The table below collects the effective hole mass, formation energy and band gap of 6 crystals of space group P2_1, all of which were calculated at the PBE level with GPAW.

| crystal | hole mass (mₑ) | formation energy (eV/atom) | band gap (eV) |
|---|---|---|---|
| AgBiP2Se6 | 2.4 | -0.1658 | 1.7 |
| InBiF4 | 2.0 | -2.1304 | 3.1 |
| YTaO4 | 1.9 | -3.1811 | 3.2 |
| NaBiP2Se6 | 1.3 | -0.3589 | 1.7 |
| ZnTl2I3Cl | 1.0 | -0.8587 | 3.1 |
| CoAsP | 0.6 | -0.3983 | 0.4 |

On the whole, the formation energy and the band gap move in opposite directions: where the formation energy is higher, the band gap is usually smaller. One departure from the trend concerns AgBiP2Se6 and CoAsP. Although the formation energy of AgBiP2Se6 is higher, at -0.1658 eV/atom compared with -0.3983 eV/atom, its band gap is larger, 1.7 eV against 0.4 eV. The band gap spans the range from 0.4 eV for CoAsP to 3.2 eV for YTaO4. A mean band gap of 1.3 eV is found for the 3 crystals that contain phosphorus, whereas the others reach an average of 3.1 eV.